Results for films that contain oxygen: ionisation energy and surface energy

Listed are 10 films that contain oxygen with their ionisation energy and surface energy, each calculated with PBEsol in GPAW.

```
crystal,crystal structure,film,ionisation energy (eV),surface energy (J/m²)
SiO2(001),rutile,8.1 Å,6.8,2.759
ZrO2(100),P4_2/nmc,8.9 Å,5.1,1.527
AlCuO2(11-20),P6_3/mmc,5.7 Å,4.8,1.401
HfTiO4(100),P2_1,4.9 Å,7.4,1.322
SrMgO2(001),Pnma,16.3 Å,5.5,1.196
MgZn5O6(10-10),P31m,9.7 Å,6.3,1.076
ZnO(100),P4_2/mnm,11.0 Å,5.7,0.686
AgBiO2(010),C2/m,5.3 Å,4.8,0.483
CdSO4(100),Pmn2_1,13.0 Å,7.7,0.390
AgIO4(100),I-42m,13.0 Å,6.6,0.114
```

The values of ionisation energy and surface energy in the table appear unrelated. No crystal in the table exceeds the surface energy of SiO2(001) (2.759 J/m²), and none falls below that of AgIO4(100) (0.114 J/m²).